For 8 sheets that contain hafnium, the ionisation energy, mean nearest-neighbour distance, effective hole mass and electron affinity were calculated with r2SCAN using GPAW 26.7.0, and the table gives the results.

```
crystal     ionisation energy (eV)  mean nearest-neighbour distance (Å)  hole mass (mₑ)  electron affinity (eV)
HfSn3S8                      6.974                                2.561            0.38                    5.78
ZrHfSn2S8                    6.973                                2.542            0.38                    5.29
ZrHf3S8                      6.765                                2.548            0.27                    5.15
ZrHf3Se5S3                   6.126                                2.602            0.21                    5.13
ZrHf3SeS7                    6.531                                2.556            0.26                    5.10
ZrHf3Se6S2                   6.075                                2.623            0.21                    5.08
Hf2SeS3                      6.384                                2.566            0.24                    5.05
Hf3SeS5                      6.582                                2.560            0.26                    5.03
```

The 5 crystals that contain selenium have a mean effective hole mass of 0.24 mₑ, the others one of 0.34 mₑ. In most pairs, the crystal with the higher ionisation energy also has the larger effective hole mass.